Films that contain zinc: calculated minimum direct gap, ionisation energy and electron affinity

I calculated the minimum direct gap, ionisation energy and electron affinity of 10 films that contain zinc with PBE, using GPAW, and collect the results in the table below. All calculations start from structures that I relaxed previously with r2SCAN.

\begin{tabular}{lrrrrr}
\hline
crystal & crystal structure & film & minimum direct gap (eV) & ionisation energy (eV) & electron affinity (eV) \\
\hline
ZnS(001) & P4\_2/mnm & 3.8 Å & 3.539 & 6.440 & 3.0 \\
Zn2SnO4(010) & Pbam & 4.9 Å & 1.729 & 6.091 & 4.4 \\
MgZn2Se3(010) & Imm2 & 18.3 Å & 1.934 & 6.008 & 4.1 \\
Zn2BeSeS2(010) & Imm2 & 11.1 Å & 2.668 & 5.828 & 3.2 \\
ZnCdSe2(11-20) & P3m1 & 8.2 Å & 1.817 & 5.825 & 4.0 \\
ZnCdTe2(11-20) & P3m1 & 4.4 Å & 2.676 & 5.535 & 2.9 \\
ZnSiP2(110) & I-42d & 5.7 Å & 0.330 & 5.476 & 5.1 \\
ZnCdTeSe(11-20) & R3m & 8.6 Å & 1.499 & 5.468 & 4.0 \\
Zn2TeSe(11-20) & R3m & 8.3 Å & 1.752 & 5.412 & 3.7 \\
ZnCd2Te3(100) & Imm2 & 4.5 Å & 2.302 & 5.314 & 3.0 \\
\hline
\end{tabular}

Of the crystals in the table, ZnS(001) has the largest minimum direct gap, 3.539 eV, and ZnSiP2(110) has the smallest, 0.330 eV. I observe a general tendency for the electron affinity to be smaller in crystals whose minimum direct gap is larger, with some exceptions. The trend breaks down for MgZn2Se3(010) relative to Zn2TeSe(11-20). Its minimum direct gap is larger, at 1.934 eV against 1.752 eV, but its electron affinity is larger, at 4.1 eV against 3.7 eV.